For 8 crystals of space group R3m, effective electron mass and minimum direct gap were computed with SIESTA at the BLYP level and are collected below. Before the present calculations, each structure was relaxed with PBEsol. No calculation enters the mean atomic mass, which is fixed by the formula.

```
crystal,mean atomic mass (u),electron mass (mₑ),minimum direct gap (eV)
ScZnGaO4,34.87,0.36,2.615
SiC,20.05,0.37,3.546
YSc3Ga3N7,37.93,0.40,1.187
AlB3P2N2,18.67,0.43,1.275
MgScGaO4,29.00,0.44,3.408
AlB4As4N,38.39,0.45,1.353
YSc3In3N7,47.59,0.50,1.397
Ti2NiPtGe2,82.46,2.65,1.250
```

In general, mean atomic mass and effective electron mass rise together in this set. An exception is ScZnGaO4, whose mean atomic mass of 34.87 u exceeds that of AlB3P2N2 (18.67 u), yet whose effective electron mass (0.36 mₑ) is smaller than that of AlB3P2N2 (0.43 mₑ). We find the smallest effective electron mass for ScZnGaO4, 0.36 mₑ, and the largest for Ti2NiPtGe2, 2.65 mₑ.